Calculated with MACE-MPA-0 in MACE, the volume per atom, formation energy, longitudinal speed of sound and Poisson's ratio of 9 crystals of space group P31m are collected in the table below.

| crystal | volume per atom (Å³) | formation energy (eV/atom) | longitudinal speed of sound (km/s) | Poisson's ratio |
|---|---|---|---|---|
| Zn5CuO6 | 12.4 | -1.375 | 5.57 | 0.382 |
| Mg3Cd3SeS5 | 25.4 | -1.016 | 4.38 | 0.364 |
| Sc3Al3Ga5BN12 | 11.5 | -0.980 | 7.15 | 0.342 |
| In6Sb5N | 31.4 | -0.039 | 3.58 | 0.321 |
| Al2GaIn3Sb6 | 32.9 | -0.132 | 3.79 | 0.296 |
| Al3B3Sb2PN3 | 13.8 | -0.408 | 5.93 | 0.292 |
| SiGe8Sn3 | 26.0 | 0.047 | 4.49 | 0.285 |
| Si3Ge2PbC6 | 12.6 | 0.318 | 7.39 | 0.254 |
| AlGa5N6 | 11.5 | -0.690 | 7.31 | 0.234 |

At 0.382, the Poisson's ratio of Zn5CuO6 is the highest in the set, and at 0.234, that of AlGa5N6 is the lowest. As the Poisson's ratio increases, the formation energy mostly decreases. Compare In6Sb5N with AlGa5N6: the Poisson's ratio is 0.321 against 0.234, while the formation energy is -0.039 eV/atom against -0.690 eV/atom, so In6Sb5N has the higher formation energy despite the higher Poisson's ratio.